# Crystals of space group P2/m and their minimum direct gaps

The table below lists the minimum direct gaps of 6 crystals of space group P2/m, as calculated with r2SCAN in VASP 6.6.1. The crystal structures used in these calculations had previously been relaxed with PBEsol. The mean atomic mass is not a result of the calculations but follows directly from the chemical formula. The calculations say nothing about whether all of these crystals can be prepared, and some of them have so far existed only on paper.

```
crystal     minimum direct gap (eV)  mean atomic mass (u)
MgAgHBr2                        3.3                 58.60
BaSrBi4O12                      1.8                 69.60
BaSrAs4O12                      4.1                 39.81
BaSrP4O12                       5.9                 30.05
BaSrNb4O12                      4.1                 43.81
BaSrSb4O12                      3.7                 50.22
```

A larger minimum direct gap is usually accompanied by a lower mean atomic mass in this table. The minimum direct gap ranges from 1.8 eV for BaSrBi4O12 to 5.9 eV for BaSrP4O12. Replacing one element by its heavier congeners gives BaSrP4O12 5.9 eV, BaSrAs4O12 4.1 eV, BaSrSb4O12 3.7 eV, BaSrBi4O12 1.8 eV, and the minimum direct gap decreases each time.